For 21 crystals of four elements, the following table gives the band gaps. These values come from calculations with HSE06, carried out in VASP 6.6.1. It should be kept in mind that the geometries come from a prior relaxation with r2SCAN. Unlike the other columns, the mean atomic mass is not computed from the calculations. It is fixed by the formula alone.

\begin{tabular}{lrrr}
\hline
crystal & structure & mean atomic mass (u) & band gap (eV) \\
\hline
YSc4AlN6 & Cm & 31.65 & 1.25 \\
Al5GaAs3N3 & P3m1 & 39.28 & 0.00 \\
Mg4AsBrCl4 & Amm2 & 39.38 & 3.41 \\
Al2Ga2SbN3 & Amm2 & 44.65 & 0.00 \\
Sr2ZrRuO6 & P4/mmm & 46.35 & 0.00 \\
Rb2InAgF6 & Fm-3m & 50.76 & 3.64 \\
ZnAg2SiS4 & Pmn2\_1 & 54.68 & 2.58 \\
Cu2GeSnP4 & I-4 & 55.29 & 0.00 \\
Cs2NbSbO6 & Fm-3m & 57.65 & 2.66 \\
TaWSi2C4 & P3m1 & 58.63 & 0.00 \\
MgAg2SnS4 & Ama2 & 60.87 & 1.45 \\
InBSbN & P3m1 & 65.35 & 0.00 \\
Ga6SbAs3P2 & P3m1 & 68.90 & 0.35 \\
Cs2TiPCl & P-6m2 & 76.02 & 0.00 \\
La2TeSO2 & C2/m & 78.25 & 1.06 \\
AlInSbAs & P-4m2 & 84.62 & 0.81 \\
Al3In3Sb4As2 & P3m1 & 88.52 & 0.40 \\
CaCu2GeTe4 & I-42m & 93.77 & 1.36 \\
Zn2SnPbAs4 & Ama2 & 94.54 & 0.00 \\
CdAg2SnSe4 & Aem2 & 95.34 & 0.00 \\
Ti4PdPt3Sn4 & P-43m & 113.16 & 1.09 \\
\hline
\end{tabular}

Knowing the band gap of a crystal in this table tells us little about its mean atomic mass, since the two are not related in any evident way. A mean band gap of 1.92 eV is found for the 4 crystals that contain silver, against 0.73 eV for all the rest.

Calculations like these leave open whether every crystal listed here can be made. Some of them exist only on paper.